Computed elastic constant C44, elastic constant C11 and shear modulus for crystals that contain iodine

Here I report calculated elastic constant C44, elastic constant C11 and shear modulus for 10 crystals that contain iodine. All values come from PET-OMAD-S calculations carried out in UPET. Calculations of this type leave open whether each crystal can be made. Several of them are known only on paper.

| crystal | C44 (GPa) | C11 (GPa) | shear modulus (GPa) |
|---|---|---|---|
| Cs2IBr (P4/mmm) | 2.4 | 17 | 5 |
| K2IBr (P4/mmm) | 3.8 | 21 | 6 |
| Cu2HgI4 (I-42m) | 9.7 | 27 | 8 |
| Rb3I2Br (P4/mmm) | 5.4 | 31 | 8 |
| BaICl (P4/nmm) | 10.9 | 40 | 12 |
| RbAu3IN (P3m1) | 9.7 | 48 | 7 |
| BaIF (P4/nmm) | 18.0 | 49 | 13 |
| MgScSe2I (I-4m2) | 14.8 | 51 | 14 |
| La3C2I (P-3m1) | 15.5 | 107 | 19 |
| AlCu2IN2 (I-4m2) | 28.0 | 222 | 42 |

The elastic constant C11 ranges from 17 GPa for Cs2IBr to 222 GPa for AlCu2IN2. As a rule, though not without exceptions, the crystals with a higher elastic constant C11 are also those whose shear modulus is higher. An exception is found for RbAu3IN and Cu2HgI4: the elastic constant C11 of RbAu3IN is higher (48 GPa against 27 GPa), yet its shear modulus is lower (7 GPa against 8 GPa). Among the crystals, 3 contain bromine. Their mean elastic constant C11 is 23 GPa, compared with 78 GPa for the others.